Surface energy and mean nearest-neighbour distance of films with (10-11) faces

The table lists the surface energy and mean nearest-neighbour distance of 12 films with (10-11) faces, calculated with EAM in LAMMPS.

| crystal | crystal structure | film | surface energy (J/m²) | mean nearest-neighbour distance (Å) |
|---|---|---|---|---|
| Pd2Pt3(10-11) | R-3m | 9.5 Å | 2.20 | 2.66 |
| Ag2Au(10-11) | CdI2 type | 12.0 Å | 0.91 | 2.82 |
| Ru(10-11) | hcp | 6.1 Å | 2.98 | 2.64 |
| MgAl2(10-11) | P-3m1 | 10.1 Å | 0.69 | 2.88 |
| Ag6Au7(10-11) | R-3m | 9.3 Å | 0.90 | 2.73 |
| AgAu4(10-11) | R-3m | 9.9 Å | 1.09 | 2.77 |
| Ag(10-11) | P6_3/mmc | 6.6 Å | 0.68 | 2.85 |
| Ni2Pt(10-11) | P-3m1 | 10.7 Å | 2.36 | 2.47 |
| AlCu4(10-11) | R-3m | 6.8 Å | 1.35 | 2.50 |
| Cu3Pt2(10-11) | R-3m | 6.9 Å | 2.15 | 2.52 |
| Ni(10-11) | hcp | 9.4 Å | 1.76 | 2.45 |
| AlCu(10-11) | R-3m | 7.2 Å | 1.31 | 2.45 |

The surface energy is highest for Ru(10-11), at 2.98 J/m², and lowest for Ag(10-11), at 0.68 J/m². The table shows a tendency for the surface energy and the mean nearest-neighbour distance to vary in opposite directions.

Ru(10-11) and AlCu(10-11) are one exception. Ru(10-11) has the higher surface energy of the two, 2.98 J/m² compared with 1.31 J/m², while its mean nearest-neighbour distance, 2.64 Å, is larger than that of AlCu(10-11), 2.45 Å. The tendency is also not followed by Pd2Pt3(10-11) relative to AlCu4(10-11): with a higher surface energy (2.20 J/m² as opposed to 1.35 J/m²), Pd2Pt3(10-11) has a larger mean nearest-neighbour distance (2.66 Å as opposed to 2.50 Å). For the 4 crystals that contain silver, the surface energy averages 0.90 J/m². The remaining crystals average 1.85 J/m².